Crystals that contain bismuth and their calculated net spin moment per atom, volume per atom and density

Calculations with PBEsol in SIESTA give the net spin moment per atom, volume per atom and density listed below for 6 crystals that contain bismuth. The mean atomic mass follows from the chemical formula alone and is not a result of the calculations.

```
crystal	structure	net moment per atom (μB)	volume per atom (Å³)	density (g/cm³)	mean atomic mass (u)
LaFe2BiO6	R32	0.64	11.3	8.150	55.6
Fe2RuBiO6	R3	0.10	11.4	7.560	51.8
K3VBi2O9	P4/mmm	0.05	14.3	5.664	48.7
MnBiS2Cl	C2/m	1.00	21.8	5.527	72.7
CaMn2CdBi4	Pmm2	0.02	25.5	8.940	137.3
SrFePbBi	I4/mmm	0.00	27.4	8.482	139.9
```

The volume per atom ranges from 11.3 Å³ for LaFe2BiO6 to 27.4 Å³ for SrFePbBi. Crystals with a larger volume per atom tend to have a higher mean atomic mass as well. The tendency does not hold for every pair. For K3VBi2O9, the volume per atom is larger than for LaFe2BiO6 (14.3 Å³ and 11.3 Å³), but the mean atomic mass is lower (48.7 u and 55.6 u). The mean volume per atom is 12.3 Å³ for the 3 crystals that contain oxygen and 24.9 Å³ for the others.